Listed below are the substitution energy, maximum gap near the Fermi level and distance to the site's neighbours of 12 bromine-doped crystals. The values were calculated with the unnamed code at the PBE level.

| crystal | crystal structure | defect | substitution energy (eV) | max. gap near the Fermi level (eV) | mean distance to neighbours (Å) |
|---|---|---|---|---|---|
| BaIF | P4/nmm | Br-doped, cell of 24 atoms | −0.5 | 4.100 | 3.9982 |
| Bi2Sb2As2Te7Se2 | – | Br-doped, sheet, cell of 30 atoms | −0.2 | 0.306 | 3.2507 |
| CaTe | rock salt | Br-doped, cell of 32 atoms | 0.3 | 1.655 | 3.2495 |
| Pb4TeSeS2 | R3m | Br-doped, cell of 32 atoms | 0.1 | 0.436 | 3.2459 |
| Zn3CdTe2SeS | Cm | Br-doped, cell of 32 atoms | 0.8 | 0.702 | 2.8929 |
| Zn2Cd2SeS3 | P3m1 | Br-doped, cell of 32 atoms | 1.0 | 0.562 | 2.8160 |
| HfSeS | R3m | Br-doped, cell of 24 atoms | −0.1 | 0.415 | 2.8143 |
| Mg4TeSe3 | R3m | Br-doped, −3% biaxial strain in the (0001) plane, cell of 32 atoms | 1.7 | 1.090 | 2.7843 |
| Zr2TeSO2 | P2_1 | Br-doped, cell of 24 atoms | 1.2 | 1.547 | 2.7574 |
| GaCuSeS | Cc | Br-doped, +0.75% biaxial strain in the (001) plane, cell of 32 atoms | 1.4 | 0.224 | 2.7024 |
| Lu2TaNbO8 | P2 | Br-doped, cell of 24 atoms | 5.8 | 3.286 | 2.6053 |
| Ga2S3 | Cc | Br-doped, cell of 30 atoms | 0.9 | 1.208 | 2.5031 |

The upper end of the distance to the site's neighbours range is occupied by Br-doped BaIF (3.9982 Å) and the lower end by Br-doped Ga2S3 (2.5031 Å). A higher substitution energy is generally accompanied by a smaller distance to the site's neighbours, although the trend is not strict. This tendency is not followed by Br-doped Mg4TeSe3 and Br-doped Ga2S3. Although the substitution energy of Br-doped Mg4TeSe3 is higher (1.7 eV against 0.9 eV), its distance to the site's neighbours of 2.7843 Å is larger than the 2.5031 Å of Br-doped Ga2S3. Another deviation is observed for Br-doped CaTe relative to Br-doped HfSeS. The substitution energy of Br-doped CaTe is higher, at 0.3 eV compared with −0.1 eV, whereas its distance to the site's neighbours is larger, at 3.2495 Å compared with 2.8143 Å. For the 7 crystals that contain sulfur, the distance to the site's neighbours averages 2.8189 Å, against 3.1776 Å for all other entries.